Crystals of space group R-3m: computed lattice parameter a, formation energy and minimum direct gap

Calculations with PBEsol+D3(BJ) in SIESTA 5.4.2 were carried out for 8 crystals of space group R-3m, and the resulting lattice parameter a, formation energy and minimum direct gap are collected in the table. The column with the mean atomic mass is derived from the formula, not from the calculated results.

```
crystal   a (Å)  formation energy (eV/atom)  mean atomic mass (u)  minimum direct gap (eV)
RbLaF4    4.194                       −3.88                    50                     6.52
LuOF      3.700                       −4.02                    70                     5.14
BaCaC2O6  5.185                       −2.41                    30                     4.30
LaOF      4.001                       −4.00                    58                     4.29
BaMgC2O6  5.031                       −2.30                    28                     4.06
BaZnC2O6  5.005                       −1.94                    32                     3.16
BaCdC2O6  5.117                       −1.88                    37                     2.73
LaAgF4    4.138                       −3.09                    54                     2.41
```

Lattice parameter a and formation energy follow each other loosely: the crystals with a larger lattice parameter a are mostly those with a higher formation energy. A counterexample is given by BaCaC2O6 and BaZnC2O6. Although BaCaC2O6 has the larger lattice parameter a (5.185 Å against 5.005 Å), a lower formation energy is obtained for it (−2.41 eV/atom against −1.94 eV/atom). The highest formation energy in the table is found for BaCdC2O6 (−1.88 eV/atom), and the lowest formation energy for LuOF (−4.02 eV/atom).